## Minimum optical phonon frequency, volume per atom, maximum zone-centre phonon frequency without LO shift and Fermi velocity in a set of crystals of space group P3m1 that contain nitrogen

We calculated the minimum optical phonon frequency, volume per atom, maximum zone-centre phonon frequency without LO shift and Fermi velocity of 11 crystals of space group P3m1 that contain nitrogen with PBEsol in VASP, and the table collects the results.

```
crystal  min. optical phonon at Γ (cm⁻¹)  volume per atom (Å³)  max. phonon at Γ, no LO shift (cm⁻¹)  mean Fermi velocity (×10⁵ m/s)
MgGeBiN                            83.75                21.417                                 622.3                             5.1
ZrMoN                             160.04                13.802                                 559.4                             5.7
HfMoN                             139.77                13.427                                 575.9                             5.8
NbGaN2                            101.01                12.341                                 598.6                             3.8
TiMoN                             197.73                11.964                                 600.1                             5.0
ZrTaCN                            105.36                11.729                                 653.7                             2.9
NbVN2                             113.87                11.608                                 656.7                             2.7
ZrNbCN                            192.28                11.507                                 710.4                             4.9
AlWN2                             171.94                11.032                                 770.6                             2.5
TiMoCN                            192.85                10.023                                 656.2                             2.6
HfCrCN                            178.15                 9.960                                 729.8                             3.1
```

- HfMoN has the highest Fermi velocity in the table, 5.8 ×10⁵ m/s, and AlWN2 the lowest, 2.5 ×10⁵ m/s.
- The volume per atom and the Fermi velocity tend to rise together: a larger volume per atom usually means a higher Fermi velocity.
- MgGeBiN and HfMoN go against this tendency: MgGeBiN has the larger volume per atom (21.417 Å³ against 13.427 Å³), yet its Fermi velocity, 5.1 ×10⁵ m/s, is lower than that of HfMoN, 5.8 ×10⁵ m/s.
- A second case of this kind involves ZrTaCN and ZrNbCN. Here ZrTaCN has the larger volume per atom (11.729 Å³ versus 11.507 Å³), and still the Fermi velocity of ZrTaCN, 2.9 ×10⁵ m/s, is lower than that of ZrNbCN, 4.9 ×10⁵ m/s.